### Calculated density, Poisson's ratio and mean nearest-neighbour distance of crystals of space group Pmn2_1

The 6 crystals of space group Pmn2_1 in the table are listed with their density, Poisson's ratio and mean nearest-neighbour distance. These were obtained from calculations with rVV10 in the unnamed plane-wave code.

| crystal | density (g/cm³) | Poisson's ratio | mean nearest-neighbour distance (Å) |
|---|---|---|---|
| GeSnSe2 | 5.38 | 0.28 | 2.716 |
| MoTeSe | 6.73 | 0.27 | 2.647 |
| GeSnS2 | 4.41 | 0.25 | 2.577 |
| Ge2SeS | 4.51 | 0.26 | 2.540 |
| Ge2BrN | 4.92 | 0.24 | 2.200 |
| SnO | 5.68 | 0.26 | 2.167 |

A larger mean nearest-neighbour distance generally goes with a higher Poisson's ratio. Compare GeSnS2 with SnO: the mean nearest-neighbour distance is 2.577 Å and 2.167 Å, so GeSnS2 has the larger mean nearest-neighbour distance. The Poisson's ratio of GeSnS2 (0.25) is nevertheless lower than that of SnO (0.26). Highest value of Poisson's ratio: GeSnSe2, 0.28. Lowest value: Ge2BrN, 0.24. The 3 crystals that contain selenium have a mean Poisson's ratio of 0.27. The others have a mean of 0.25.